## Crystals that contain titanium: transverse speed of sound and minimum optical phonon frequency

This table gives the transverse speed of sound and minimum optical phonon frequency of 7 crystals that contain titanium. The figures were calculated, using PET-OMAD-S within UPET.

```
crystal,transverse speed of sound (km/s),min. optical phonon at Γ (cm⁻¹)
TiMoN2 (P-3m1),5.03,202.65
Ti2NCl (P-6m2),4.64,213.15
TiWCN (R3m),3.93,193.90
ZrHf3TiN5 (Imm2),3.60,102.07
Hf4Ti2CN5 (P-3m1),3.56,53.29
TiMo3 (R-3m),2.76,184.91
TiPt3Si4 (Pm),2.37,64.80
```

As a general trend, a crystal with a higher minimum optical phonon frequency tends to have a higher transverse speed of sound too. The trend does not hold for Ti2NCl and TiMoN2. Although the minimum optical phonon frequency of Ti2NCl is higher (213.15 cm⁻¹ against 202.65 cm⁻¹), its transverse speed of sound of 4.64 km/s is lower than the 5.03 km/s of TiMoN2. The highest transverse speed of sound in the table belongs to TiMoN2, at 5.03 km/s, and the lowest to TiPt3Si4, at 2.37 km/s.